**Results for crystals of space group I4/mmm that contain oxygen: formation energy, band gap and mean nearest-neighbour distance**

For 9 crystals of space group I4/mmm that contain oxygen, formation energy, band gap and mean nearest-neighbour distance were calculated with WC in SIESTA. The table sums up what came out. The mean atomic mass column is worked out from the formula and is not an output of the calculations.

```
crystal        formation energy (eV/atom)  band gap (eV)  mean nearest-neighbour distance (Å)  mean atomic mass (u)
Sr4HfTiNb2O12                       -3.29            0.0                                 2.15                 47.73
Sr2SiO4                             -3.07            4.2                                 2.03                 38.19
Hf2N2O                              -2.48            1.8                                 2.02                 80.20
Zr2N2O                              -2.38            1.5                                 2.04                 45.29
V2O5                                -2.23            0.0                                 1.78                 25.98
Ti2N2O                              -2.22            0.6                                 1.88                 27.95
Ba2PdPbO4                           -1.85            0.0                                 2.28                 81.53
SiPb2O4                             -1.78            1.4                                 2.05                 72.35
NaAgO                               -0.84            1.2                                 2.15                 48.95
```

The largest mean nearest-neighbour distance in the table belongs to Ba2PdPbO4, at 2.28 Å, and the smallest to V2O5, at 1.78 Å. In most cases a higher mean atomic mass goes along with a larger mean nearest-neighbour distance. The trend breaks for Hf2N2O and Sr4HfTiNb2O12. With 80.20 u against 47.73 u, the mean atomic mass of Hf2N2O is higher, while its mean nearest-neighbour distance of 2.02 Å is smaller than the 2.15 Å of Sr4HfTiNb2O12. The series Ti2N2O 1.88 Å, Zr2N2O 2.04 Å, Hf2N2O 2.02 Å swaps one element for the next one down its group, but the mean nearest-neighbour distance goes up at some steps and down at others.